## Computed Young's modulus, elastic constant C13 and band gap for crystals of space group R-3m

The table below lists the Young's modulus, elastic constant C13 and band gap of 14 crystals of space group R-3m, all calculated with r2SCAN in VASP 6.6.1.

```
crystal    Young's modulus (GPa)  C13 (GPa)  band gap (eV)
MoB3                      545.55        162           0.00
Sc3InN4                   336.28         97           1.04
ScAgO2                    108.28         84           2.52
Rh3Ge2Se2                 149.53         76           0.00
Sn2SeO3                   120.11         52           2.10
CaGe2                      95.19         32           0.00
BaSiF6                     77.18         31           8.78
LaTlS2                     57.95         29           2.36
LuTlSe2                    66.29         28           1.31
BaTiF6                     71.62         27           5.00
LaTlSe2                    52.38         27           2.00
InSbTe2                    57.48         26           0.00
LaTlTe2                    43.48         22           1.37
Sc3GaH12                   38.34          8           1.63
```

There is a general tendency for the elastic constant C13 to be higher in crystals whose Young's modulus is higher. Counterexample: BaTiF6, Young's modulus 71.62 GPa, elastic constant C13 27 GPa, against LaTlS2, Young's modulus 57.95 GPa, elastic constant C13 29 GPa. The Young's modulus is higher for BaTiF6, the elastic constant C13 lower.